### Minimum optical phonon frequency, mean nearest-neighbour distance, density and maximum zone-centre phonon frequency without LO shift of crystals that contain oxygen

The table lists the minimum optical phonon frequency, mean nearest-neighbour distance, density and maximum zone-centre phonon frequency without LO shift of 10 crystals that contain oxygen. The values were calculated with MACE-MPA-0 in MACE.

```
crystal    structure  min. optical phonon at Γ (cm⁻¹)  mean nearest-neighbour distance (Å)  density (g/cm³)  max. phonon at Γ, no LO shift (cm⁻¹)
HfSiSnO6          P2                              -62                                1.769             3.84                                957.16
Hf2SiPbO8      I-4m2                              -45                                1.889             7.92                                897.30
Li7InO4         Pmmm                              -46                                1.930             2.72                                865.30
BaCaYPO6       F-43m                              -40                                2.014             5.16                                719.73
ScPb2AsO6     P4/mmm                             -238                                2.102             8.00                                677.99
KLaGeO4       P4/nmm                               57                                2.126             5.25                                743.23
CdSnO3           R32                               75                                2.133             6.93                                600.48
BaCaTi2O6      P-6m2                             -198                                2.145             4.39                                686.89
KPb2IO6        Fm-3m                             -228                                2.177             7.01                                716.60
GdLuO3          P3m1                               91                                2.259             9.32                                491.30
```

HfSiSnO6 has the highest maximum zone-centre phonon frequency without LO shift in the table (957.16 cm⁻¹). The lowest belongs to GdLuO3 (491.30 cm⁻¹). The maximum zone-centre phonon frequency without LO shift and the mean nearest-neighbour distance tend to move in opposite directions. A higher maximum zone-centre phonon frequency without LO shift usually goes with a smaller mean nearest-neighbour distance. KPb2IO6 and ScPb2AsO6 are an exception. KPb2IO6 has the higher maximum zone-centre phonon frequency without LO shift (716.60 cm⁻¹ against 677.99 cm⁻¹). Yet its mean nearest-neighbour distance is larger, at 2.177 Å against 2.102 Å. The phonon frequencies are given in the table. Any negative entry is an imaginary frequency. Such a frequency indicates that the structure is not stable in this form.